**Calculated density of states near the Fermi level, mean nearest-neighbour distance and formation energy for crystals that contain zirconium**

PBEsol calculations with GPAW were performed for 9 crystals that contain zirconium, and the resulting density of states near the Fermi level, mean nearest-neighbour distance and formation energy are given in the table.

```
crystal     structure  DOS within 0.2 eV of the Fermi level (states/eV per atom)  mean nearest-neighbour distance (Å)  formation energy (eV/atom)
ZrHf2WC4         C2/m                                                      0.292                                2.237                     −0.7485
Sr2ZrNbO6      P4/mmm                                                      0.212                                2.187                     −3.1235
ZrPtGe2        Pmc2_1                                                      0.495                                2.604                     −0.5577
ZrAgSiAs       P4/nmm                                                      0.222                                2.699                     −0.5825
Zr3TiSi4           Pm                                                      0.283                                2.560                     −0.9623
Zr2CuAgSi4      P-4m2                                                      0.397                                2.612                     −0.5219
BaCaZrNbO6      F-43m                                                      0.205                                2.187                     −3.0734
ZrAl2W3C2        P3m1                                                      0.386                                2.293                     −0.2289
Zr2Cu          I4/mcm                                                      1.273                                2.693                     −0.1347
```

As a general tendency, crystals whose mean nearest-neighbour distance is larger also have a higher formation energy. An exception is provided by ZrAgSiAs and ZrAl2W3C2: ZrAgSiAs has the larger mean nearest-neighbour distance (2.699 Å against 2.293 Å), yet its formation energy is lower (−0.5825 eV/atom against −0.2289 eV/atom).